Summary of change in volume per atom, maximum gap near the Fermi level and distance to the site's neighbours across point defects in crystals that contain aluminium

Calculated change in volume per atom, maximum gap near the Fermi level and distance to the site's neighbours for 8 point defects in crystals that contain aluminium are tabulated here. Method: PBEsol, program: VASP.

\begin{tabular}{lrrrrr}
\hline
crystal & crystal structure & defect & change in volume (\%) & max. gap near the Fermi level (eV) & mean distance to neighbours (Å) \\
\hline
AlGa3P4 & R3m & Si-doped, cell of 32 atoms & -0.945 & 1.062 & 2.2956 \\
Al2GaInN4 & P3m1 & Si-doped, cell of 32 atoms & -0.556 & 0.830 & 1.8030 \\
Al6GaN7 & R3m & 4.17\% Si & -0.432 & 2.460 & 1.7965 \\
Al4InAs2P3 & Imm2 & Zn-doped, cell of 30 atoms & -0.283 & 1.236 & 2.3787 \\
AlGaAsP & P3m1 & Ge-doped, cell of 36 atoms & 0.103 & 0.794 & 2.4216 \\
InAlSb2 & R3m & Hg-doped, cell of 28 atoms & 0.573 & 0.325 & 2.7792 \\
Al2GaB2N5 & Cm & 12.5\% Mg & 0.848 & 2.912 & 1.9856 \\
Al5BN6 & R3 & Pb-doped, cell of 48 atoms & 2.692 & 1.782 & 2.2615 \\
\hline
\end{tabular}

As a rule, though not without exceptions, a crystal with a larger distance to the site's neighbours has a smaller maximum gap near the Fermi level. The comparison between Zn-doped Al4InAs2P3 and Si-doped Al2GaInN4 breaks the pattern. The distance to the site's neighbours is 2.3787 Å for Zn-doped Al4InAs2P3 and 1.8030 Å for Si-doped Al2GaInN4, but the maximum gap near the Fermi level of Zn-doped Al4InAs2P3, 1.236 eV, is larger than the 0.830 eV found for Si-doped Al2GaInN4. The distance to the site's neighbours of Si-doped Al2GaInN4 is 1.8030 Å, that of Al6GaN7 with 4.17% Si is 1.7965 Å, nearly the same. The maximum gap near the Fermi level is 0.830 eV for Si-doped Al2GaInN4 but 2.460 eV for Al6GaN7 with 4.17% Si. The maximum gap near the Fermi level ranges from 0.325 eV for Hg-doped InAlSb2 to 2.912 eV for Al2GaB2N5 with 12.5% Mg. Averaged over the 4 crystals that contain nitrogen, the maximum gap near the Fermi level is 1.996 eV, against 0.854 eV for the remaining ones.